## Crystals that contain rubidium: band gaps

I ran WC calculations in Quantum ESPRESSO on 11 crystals that contain rubidium, and the table below collects their band gaps. Before these calculations, all structures were relaxed with PBEsol. I took the mean atomic mass from the formula, not from the calculations.

| crystal | structure | mean atomic mass (u) | band gap (eV) |
|---|---|---|---|
| RbKTc2O8 | I-4 | 37.2 | 3.54 |
| Rb2KVF6 | Fm-3m | 37.5 | 0.00 |
| RbNaS3 | Cmc2_1 | 40.9 | 1.19 |
| RbScS2 | R-3m | 48.6 | 1.63 |
| RbYS2 | R-3m | 59.6 | 2.16 |
| RbAgCl2 | P4/mmm | 66.1 | 1.30 |
| Rb4ZnP2 | R-3m | 67.0 | 0.80 |
| RbLaS2 | R-3m | 72.1 | 2.50 |
| Rb2SnBr6 | Fm-3m | 85.5 | 1.08 |
| RbAuBr4 | P2_1/c | 100.3 | 1.47 |
| RbTlBr4 | P2_1/c | 101.6 | 0.93 |

For band gap, the range runs from 0.00 eV for Rb2KVF6 up to 3.54 eV for RbKTc2O8. Across this table, knowing the mean atomic mass says little about the band gap.